Density of states near the Fermi level, volume per atom and formation energy across crystals that contain antimony

Here we turn to 12 crystals that contain antimony. Their density of states near the Fermi level, volume per atom and formation energy, as calculated with PBE+D3 in CP2K, are listed in the table that follows.

| crystal | DOS within 0.2 eV of the Fermi level (states/eV per atom) | volume per atom (Å³) | formation energy (eV/atom) |
|---|---|---|---|
| AlGaSbP (R3m) | 0.036 | 25.13 | −0.267 |
| AlInSbP (P3m1) | 0.086 | 27.59 | −0.160 |
| GaInSbAs (R3m) | 0.111 | 29.66 | −0.142 |
| Ga4SbAs5 (Cm) | 0.111 | 24.31 | −0.207 |
| GaInSbAs (P3m1) | 0.118 | 29.65 | −0.129 |
| La5SbN4 (C2/m) | 0.170 | 22.35 | −1.241 |
| AlBSbP (Pmm2) | 0.276 | 19.06 | 0.079 |
| Zn4SbBr2N (I-4m2) | 0.279 | 19.85 | −0.065 |
| InB3Sb2P2 (Pm) | 0.302 | 17.85 | 0.151 |
| AlGaSbN (R3m) | 0.303 | 19.29 | 0.014 |
| MgSnSb2 (Ima2) | 0.461 | 27.56 | −0.075 |
| NaSb (NiAs type) | 0.511 | 28.37 | 0.162 |

In the table, NaSb has the highest density of states near the Fermi level and AlGaSbP the lowest, with values of 0.511 states/eV per atom and 0.036 states/eV per atom respectively. On the whole, crystals with a higher formation energy also tend to have a higher density of states near the Fermi level, although the trend is not without exceptions. Looking closely, AlInSbP and La5SbN4 do not fit the pattern. The formation energy is −0.160 eV/atom for AlInSbP and −1.241 eV/atom for La5SbN4, while the density of states near the Fermi level is 0.086 states/eV per atom for AlInSbP and 0.170 states/eV per atom for La5SbN4, so the density of states near the Fermi level of AlInSbP is lower. Splitting the table into the 5 crystals that contain gallium and those that do not, we find mean values of the density of states near the Fermi level of 0.136 states/eV per atom and 0.298 states/eV per atom respectively.